Worked example: Poisson's ratio, Young's modulus and minimum optical phonon frequency of crystals that contain oxygen

In this example, 14 crystals that contain oxygen are compared. Their Poisson's ratio, Young's modulus and minimum optical phonon frequency were calculated with PET-MAD-S 1.6+D3(BJ), using UPET.

| crystal | structure | Poisson's ratio | Young's modulus (GPa) | min. optical phonon at Γ (cm⁻¹) |
|---|---|---|---|---|
| PdO2 | CdI2 type | 0.241 | 115.10 | 502.35 |
| WMoO4 | Cm | 0.237 | 176.82 | 204.45 |
| AlInO3 | R32 | 0.295 | 259.84 | 160.51 |
| SiGeSn2O8 | Cmmm | 0.274 | 328.43 | 132.71 |
| Mg3WO6 | R-3 | 0.286 | 186.84 | 106.15 |
| Ga3In3WO12 | R3 | 0.361 | 139.00 | 82.36 |
| V2AuSbO7 | C2 | 0.230 | 57.90 | 71.05 |
| HfO2 | P4_2/nmc | 0.345 | 188.57 | 63.18 |
| NbVO5 | Pmn2_1 | 0.345 | 108.41 | 34.56 |
| W4Se5O3 | Cm | 0.248 | 76.75 | 13.26 |
| LiWAsO6 | Imma | 0.211 | 241.35 | -214.54 |
| LiWBiO6 | Imma | 0.211 | 171.36 | -248.39 |
| SrV2O6 | Fm-3m | 0.235 | 331.56 | -438.14 |
| V2CdO6 | Fm-3m | 0.302 | 263.00 | -450.30 |

No clear relation between minimum optical phonon frequency and Young's modulus can be seen in this table. When the mean minimum optical phonon frequency is taken separately, -195.71 cm⁻¹ is obtained for the 4 crystals that contain vanadium and 80.20 cm⁻¹ for the others. When the phonon frequencies are read from this table, any negative value is to be understood as an imaginary frequency. A structure with an imaginary frequency is not stable in this form.